The table lists 18 niobium-doped crystals together with their density of states near the Fermi level and change in volume per atom, as calculated with r2SCAN in the unnamed plane-wave code.

\begin{tabular}{lrrrr}
\hline
crystal & crystal structure & defect & DOS within 0.4 eV of the Fermi level (states/eV per atom) & change in volume (\%) \\
\hline
W2MoSi6 & Fmmm & Nb-doped, cell of 27 atoms & 0.16 & 0.9 \\
ReMoO6 & P4mm & Nb-doped, cell of 32 atoms & 0.16 & 2.0 \\
HfTa4C5 & R-3m & Nb-doped, cell of 40 atoms & 0.28 & -0.5 \\
TiRu & CsCl type & Nb-doped, cell of 32 atoms & 0.30 & 0.6 \\
Ti2AlC & P6\_3/mmc & Nb-doped, cell of 32 atoms & 0.37 & 0.3 \\
TaPd3 & I4/mmm & Nb-doped, cell of 36 atoms & 0.38 & 0.1 \\
Al & Immm & Nb-doped, cell of 48 atoms & 0.40 & 0.4 \\
IrO2 & P4\_2/mnm & Nb-doped, cell of 24 atoms & 0.40 & 1.8 \\
VO2 & Pnma & Nb-doped, cell of 24 atoms & 0.40 & 3.1 \\
In & I4/mmm & Nb-doped, cell of 32 atoms & 0.44 & -2.8 \\
WN & WC type & Nb-doped, cell of 36 atoms & 0.49 & 0.3 \\
V3Al2WC2 & P3m1 & Nb-doped, cell of 32 atoms & 0.54 & 1.5 \\
TiSi & Cmmm & Nb-doped, cell of 32 atoms & 0.55 & 0.7 \\
TiCr2 & cubic Laves & Nb-doped, cell of 24 atoms & 0.58 & 0.5 \\
Ti2In5 & P4/mbm & Nb-doped, cell of 28 atoms & 0.58 & 0.0 \\
Sc2C & CdI2 type & Nb-doped, cell of 27 atoms & 0.77 & -1.7 \\
TaCo3 & Cu3Au type & Nb-doped, cell of 32 atoms & 0.83 & 0.0 \\
Ni & fcc & Nb-doped, cell of 27 atoms & 1.12 & 2.5 \\
\hline
\end{tabular}

The change in volume per atom and the density of states near the Fermi level don't seem to be connected in any clear way here.